# Crystals that contain tellurium: band gaps

For 14 crystals that contain tellurium, the band gaps were calculated with optB88-vdW using CP2K 2026.2, and the results are collected in the table below. Note on method: the structures were relaxed with r2SCAN ahead of, and independently of, the calculations reported here. Of the quantities tabulated, only the mean atomic mass is obtained from the formula rather than calculated.

```
crystal             mean atomic mass (u)  band gap (eV)
BaTeF6 (Fdd2)                         47           5.22
SrTe2C2N2 (C2/c)                      56           2.34
ZnTe (R3m)                            96           1.15
Zn3CdTe4 (P-43m)                     102           0.92
ZnCdTe2 (Pmn2_1)                     108           0.74
Zn2CdTe3 (P3m1)                      104           0.72
ZnCd4Te5 (R3m)                       115           0.64
ZnCdTe2 (P3m1)                       108           0.64
SnPb4Te5 (R-3m)                      159           0.64
Pb2TeS (R-3m)                        144           0.58
Mg3ZnTe4 (Cmmm)                       81           0.30
Zn4CdTe4Se (R3m)                      96           0.28
Mg3ZnTe2Se2 (Cmmm)                    69           0.00
CuBiTeO (P4/nmm)                     104           0.00
```

The band gap and the mean atomic mass do not appear to be related in any consistent way here.